Calculations with MACE-MPA-0, carried out in MACE, provided the elastic constant C13, elastic constant C33 and minimum optical phonon frequency of the 15 crystals that contain indium given in the table.

| crystal | C13 (GPa) | C33 (GPa) | min. optical phonon at Γ (cm⁻¹) |
|---|---|---|---|
| InCu2AgAu2 (I4mm) | 71.9 | 109.0 | 43.52 |
| In2CO (R-3m) | 82.6 | 272.9 | −146.36 |
| InCuO2 (R-3m) | 83.2 | 279.6 | 111.99 |
| ScGa4InN6 (P3m1) | 67.5 | 261.7 | 44.81 |
| InB4Sb5 (R3m) | 60.0 | 99.5 | 31.47 |
| In2AuSn (P-6m2) | 37.3 | 63.4 | 10.81 |
| Al2Ga3InN6 (P-4m2) | 128.0 | 231.7 | 92.62 |
| TaNbIn2Fe4 (R-3m) | 101.0 | 299.0 | 110.47 |
| ScIn6BN8 (P-42m) | 100.3 | 170.2 | 85.58 |
| InAgSO (R3m) | 48.9 | 70.6 | 46.56 |
| AlInPt6 (P4/mmm) | 175.3 | 266.8 | 66.89 |
| ScInO3 (R32) | 104.8 | 226.3 | 147.18 |
| ZrInNi2 (P6_3/mmc) | 88.5 | 236.6 | 82.18 |
| YIn2N3 (P-3m1) | 77.8 | 287.4 | 80.07 |
| InAuTe2 (R3m) | 11.6 | 32.5 | 22.23 |

Where the elastic constant C13 is higher, the minimum optical phonon frequency is mostly higher too. Counter to this tendency, the minimum optical phonon frequency of AlInPt6 (66.89 cm⁻¹) is lower than that of InCuO2 (111.99 cm⁻¹), even though the elastic constant C13 of AlInPt6 is higher (175.3 GPa vs 83.2 GPa).

Of the crystals listed, ScInO3 has the highest minimum optical phonon frequency (147.18 cm⁻¹) and In2CO the lowest minimum optical phonon frequency (−146.36 cm⁻¹). For In2CO and InCuO2, nearly identical elastic constants C13 (82.6 GPa vs 83.2 GPa) are accompanied by distinctly different minimum optical phonon frequencies (−146.36 cm⁻¹ vs 111.99 cm⁻¹). Negative entries in the phonon frequency table correspond to imaginary frequencies. A structure with such frequencies is not stable in this form.